Calculated band gap, ionisation energy and electron affinity of films with (11-20) faces

You'll find 8 films with (11-20) faces listed below together with their band gap, ionisation energy and electron affinity, each calculated with HSE06+D3(BJ)-ATM using the unnamed plane-wave code. The structures had already been relaxed with PBE before any of these calculations.

```
crystal           crystal structure    film  band gap (eV)  ionisation energy (eV)  electron affinity (eV)
Mg3ZnO4(11-20)                 R-3m   6.0 Å            2.9                    5.70                   2.800
GaInSb2(11-20)                  R3m  11.4 Å            1.0                    4.86                   3.873
LaY4N5(11-20)                  R-3m   7.0 Å            1.6                    3.11                   1.469
CdHgTeS(11-20)                  R3m   8.9 Å            1.7                    5.92                   4.218
Zn2SeS(11-20)                  P3m1   9.9 Å            3.2                    6.54                   3.392
InGaZnO4(11-20)                 R3m   8.4 Å            2.9                    7.10                   4.217
Al3In2Sb5(11-20)                R3m   9.0 Å            1.4                    5.13                   3.781
GaIn3As4(11-20)                 R3m   4.3 Å            2.1                    5.56                   3.446
```

The table suggests that the band gap tends to be larger in crystals whose ionisation energy is higher, at least as a rule. GaInSb2(11-20) has a higher ionisation energy than LaY4N5(11-20) (4.86 eV against 3.11 eV), but its band gap, 1.0 eV, is smaller than that of LaY4N5(11-20), 1.6 eV. If you take the 3 crystals that contain zinc, their mean band gap comes to 3.0 eV, against 1.6 eV for the remainder. Of all the crystals here, Zn2SeS(11-20) has the largest band gap (3.2 eV) and GaInSb2(11-20) the smallest (1.0 eV).